The table below lists the elastic constant C13 and Debye temperature of 11 crystals of four elements, as calculated with SevenNet-l3i5 in SevenNet 0.13.0.

| crystal | structure | C13 (GPa) | elastic Debye temperature (K) |
|---|---|---|---|
| Ta2NbCN2 | P3m1 | 181.98 | 535.9 |
| Co2Ni2RuSi10 | R3m | 156.18 | 333.9 |
| Zr2TiSiO8 | I-4m2 | 137.62 | 559.9 |
| NbAlWC | P-6m2 | 135.36 | 372.0 |
| Sr2CaTa3O9 | P4/mmm | 99.89 | 389.5 |
| Mg2ZnHgO4 | P4mm | 81.85 | 329.2 |
| AlInSbN | R3m | 53.05 | 200.8 |
| Al2GaSbAs2 | I-4m2 | 46.22 | 283.6 |
| RbKZn2F6 | P4/mmm | 46.02 | 388.2 |
| Mg2Hg2SeS3 | P3m1 | 32.85 | 200.9 |
| MgHg3Se2S2 | R3m | 31.33 | 165.7 |

The lowest elastic constant C13 was calculated for MgHg3Se2S2, 31.33 GPa, whereas Ta2NbCN2 reaches the highest elastic constant C13 in the set, 181.98 GPa. The Debye temperatures roughly follow the elastic constants C13, with the higher Debye temperatures found mostly among the crystals of higher elastic constant C13. A counterexample is Co2Ni2RuSi10, whose elastic constant C13 (156.18 GPa) is higher than that of Sr2CaTa3O9 (99.89 GPa) but whose Debye temperature (333.9 K) is lower than the value for Sr2CaTa3O9 (389.5 K). For Mg2ZnHgO4 and RbKZn2F6, the tendency is not followed either. Mg2ZnHgO4 is found to have the higher elastic constant C13 of the two (81.85 GPa and 46.02 GPa, respectively), whereas the Debye temperature calculated for Mg2ZnHgO4 (329.2 K) is lower than that calculated for RbKZn2F6 (388.2 K).